# Table of formation energies for crystals of two elements

We calculated the formation energies of 14 crystals of two elements with rVV10, using the unnamed plane-wave code, and list them in the following table. The mean atomic mass was obtained from the formula of each crystal, not calculated.

```
crystal,structure,formation energy (eV/atom),mean atomic mass (u)
KCl,zinc blende,-2.00,37
NaCl,zinc blende,-1.90,29
LiCl,CsCl type,-1.75,21
MgSe,zinc blende,-1.27,52
RhAl,CsCl type,-1.04,65
Na2Te,antifluorite,-0.95,58
CdSe,rock salt,-0.48,96
PdIn,CsCl type,-0.45,111
PbSe,zinc blende,-0.30,143
LiH,CsCl type,-0.24,4
Be5Au,F-43m,-0.04,40
GaAs,rock salt,0.01,72
GaSb,rock salt,0.06,96
SiC,rock salt,0.68,20
```

KCl sits at the bottom of the formation energy range with -2.00 eV/atom, and SiC at the top with 0.68 eV/atom. Knowing the formation energy of a crystal here says little about its mean atomic mass.